Results table: minimum direct gap and ionisation energy of films that contain gallium

Calculated with revPBE in SIESTA, the minimum direct gap and ionisation energy of 11 films that contain gallium are collected in the table below. Relaxation of the crystal structures had been carried out with PBE beforehand.

```
crystal            crystal structure    film  minimum direct gap (eV)  ionisation energy (eV)
Ga5Sb4As(100)                  I-4m2   8.7 Å                      0.6                    4.38
Al2GaAs3(100)                  I-4m2   6.1 Å                      0.7                    5.06
Ga3AsP2(010)                    Imm2  17.8 Å                      1.5                    4.96
AlGaIn2Sb4(11-20)                R3m   4.6 Å                      1.5                    4.71
Al2Ga3P5(11-20)                  R3m   5.8 Å                      0.6                    5.33
Ga2SbAs(11-20)                   R3m   8.5 Å                      1.0                    4.55
Ga3Sb2As(11-20)                 P3m1   4.3 Å                      1.6                    4.78
BaCaGa4P4(11-20)               P-3m1   7.9 Å                      0.6                    2.88
Ga2O3(0001)                     R-3c   4.5 Å                      2.4                    6.04
GaN(10-10)                  wurtzite  13.9 Å                      1.7                    5.42
AlGaO3(100)                     C2/m  20.9 Å                      2.8                    6.84
```

Ionisation energy and minimum direct gap tend to rise together here, with some exceptions. One exception: Al2Ga3P5(11-20) has the higher ionisation energy (5.33 eV against 4.71 eV for AlGaIn2Sb4(11-20)), yet its minimum direct gap (0.6 eV) is smaller than that of AlGaIn2Sb4(11-20) (1.5 eV). Likewise, Al2GaAs3(100) shows a higher ionisation energy than Ga3Sb2As(11-20) (5.06 eV vs. 4.78 eV), while its minimum direct gap is smaller (0.7 eV vs. 1.6 eV). For Al2Ga3P5(11-20) and GaN(10-10), ionisation energy is almost identical at 5.33 eV and 5.42 eV, whereas minimum direct gap differs clearly, at 0.6 eV and 1.7 eV.